Table of band gap, ionisation energy and electron affinity for films with (110) faces

This table summarises the band gap, ionisation energy and electron affinity of 11 films with (110) faces. Each value comes from an LDA calculation run in VASP. All structures were first relaxed with HSE06 and then used unchanged in the calculations.

| crystal | crystal structure | film | band gap (eV) | ionisation energy (eV) | electron affinity (eV) |
|---|---|---|---|---|---|
| MgF2(110) | rutile | 16.4 Å | 5.816 | 9.2 | 3.4 |
| ZnMoO4(110) | P2/c | 7.2 Å | 2.667 | 8.2 | 5.6 |
| Ca2Ge3O8(110) | C2/m | 10.3 Å | 3.082 | 6.9 | 3.8 |
| HfO2(110) | P2_1/c | 7.2 Å | 3.901 | 6.4 | 2.5 |
| ZrO2(110) | P2_1/c | 10.9 Å | 3.722 | 6.2 | 2.5 |
| CdZnS2(110) | I-42d | 7.9 Å | 1.833 | 6.2 | 4.4 |
| MgZnSe2(110) | I-42d | 8.2 Å | 2.192 | 6.2 | 4.0 |
| CuBSe2(110) | I-42d | 7.4 Å | 1.214 | 5.3 | 4.1 |
| Ba2Sn3O8(110) | C2/m | 11.4 Å | 2.006 | 5.2 | 3.2 |
| Mg3BN3(110) | P4/mmm | 10.9 Å | 0.487 | 4.0 | 3.5 |
| Sr2MgSb2(110) | Cmc2_1 | 9.2 Å | 0.735 | 3.3 | 2.6 |

There is a broad tendency for a larger band gap to go with a higher ionisation energy. Compare HfO2(110) with ZnMoO4(110): the former has the larger band gap, at 3.901 eV against 2.667 eV, but its ionisation energy of 6.4 eV is lower than the 8.2 eV of ZnMoO4(110). MgF2(110) tops the table for band gap with 5.816 eV, while Mg3BN3(110) comes last with 0.487 eV.